Below are effective hole mass and band gap of 7 crystals that contain tellurium. The values come from PBE+D3(BJ) calculations run in Quantum ESPRESSO. These calculations start from structures relaxed with PBEsol. The mass column is derived from the formula alone.

| crystal | structure | mean atomic mass (u) | hole mass (mₑ) | band gap (eV) |
|---|---|---|---|---|
| Cd3Te2Se | Imm2 | 111.90 | 0.15 | 0.60 |
| ZnCdTe2 | P3m1 | 108.25 | 0.22 | 0.88 |
| BeTe | zinc blende | 68.31 | 0.28 | 1.91 |
| Be4Te3Se | P-43m | 62.23 | 0.29 | 1.89 |
| Be2TeSe | P-4m2 | 56.15 | 0.31 | 1.80 |
| Mg5Cd2Hg3TeSeS8 | Pm | 70.56 | 0.33 | 0.37 |
| Be4TeSe3 | P-43m | 50.07 | 0.33 | 2.00 |

As a rule, the effective hole mass is smaller in crystals whose mean atomic mass is higher. Mg5Cd2Hg3TeSeS8 and Be4Te3Se go against this tendency. Mg5Cd2Hg3TeSeS8 has the higher mean atomic mass (70.56 u against 62.23 u), yet its effective hole mass is larger: 0.33 mₑ against 0.29 mₑ. The 3 crystals that contain cadmium have a mean effective hole mass of 0.23 mₑ. The others average 0.30 mₑ.